### Computed density of states near the Fermi level and mean nearest-neighbour distance for crystals that contain platinum

Below are the calculated density of states near the Fermi level and mean nearest-neighbour distance of 14 crystals that contain platinum. All values come from PBEsol calculations in VASP.

```json
[
  {"crystal": "HfCoPtSi2", "structure": "Cmme", "DOS within 0.2 eV of the Fermi level (states/eV per atom)": 0.519, "mean nearest-neighbour distance (Å)": 2.384},
  {"crystal": "Al3CuPtRh", "structure": "Pmmm", "DOS within 0.2 eV of the Fermi level (states/eV per atom)": 0.360, "mean nearest-neighbour distance (Å)": 2.463},
  {"crystal": "Co2Pt", "structure": "CdI2 type", "DOS within 0.2 eV of the Fermi level (states/eV per atom)": 0.833, "mean nearest-neighbour distance (Å)": 2.468},
  {"crystal": "Al6CuPt", "structure": "P-6m2", "DOS within 0.2 eV of the Fermi level (states/eV per atom)": 0.437, "mean nearest-neighbour distance (Å)": 2.494},
  {"crystal": "Fe3Ni4Pt", "structure": "P4/mmm", "DOS within 0.2 eV of the Fermi level (states/eV per atom)": 0.761, "mean nearest-neighbour distance (Å)": 2.502},
  {"crystal": "FeCoNi3Pt3", "structure": "P-4m2", "DOS within 0.2 eV of the Fermi level (states/eV per atom)": 1.250, "mean nearest-neighbour distance (Å)": 2.558},
  {"crystal": "AlCu2Pt", "structure": "R-3m", "DOS within 0.2 eV of the Fermi level (states/eV per atom)": 0.389, "mean nearest-neighbour distance (Å)": 2.569},
  {"crystal": "TaPt2Te2Se4", "structure": "C2/m", "DOS within 0.2 eV of the Fermi level (states/eV per atom)": 0.691, "mean nearest-neighbour distance (Å)": 2.581},
  {"crystal": "Zn3Pt3Sn2", "structure": "R3m", "DOS within 0.2 eV of the Fermi level (states/eV per atom)": 0.304, "mean nearest-neighbour distance (Å)": 2.587},
  {"crystal": "GaPt", "structure": "P2_13", "DOS within 0.2 eV of the Fermi level (states/eV per atom)": 0.207, "mean nearest-neighbour distance (Å)": 2.591},
  {"crystal": "PtSn2", "structure": "Pnnm", "DOS within 0.2 eV of the Fermi level (states/eV per atom)": 0.467, "mean nearest-neighbour distance (Å)": 2.674},
  {"crystal": "ZnCdPt2", "structure": "P4/mmm", "DOS within 0.2 eV of the Fermi level (states/eV per atom)": 0.233, "mean nearest-neighbour distance (Å)": 2.686},
  {"crystal": "ScGaPt2", "structure": "Heusler", "DOS within 0.2 eV of the Fermi level (states/eV per atom)": 0.443, "mean nearest-neighbour distance (Å)": 2.740},
  {"crystal": "AuPt3", "structure": "C2/c", "DOS within 0.2 eV of the Fermi level (states/eV per atom)": 1.245, "mean nearest-neighbour distance (Å)": 2.766}
]
```

No clear link between the density of states near the Fermi level and the mean nearest-neighbour distance is apparent in these data. FeCoNi3Pt3 shows the highest density of states near the Fermi level in the table, 1.250 states/eV per atom, while GaPt shows the lowest, 0.207 states/eV per atom.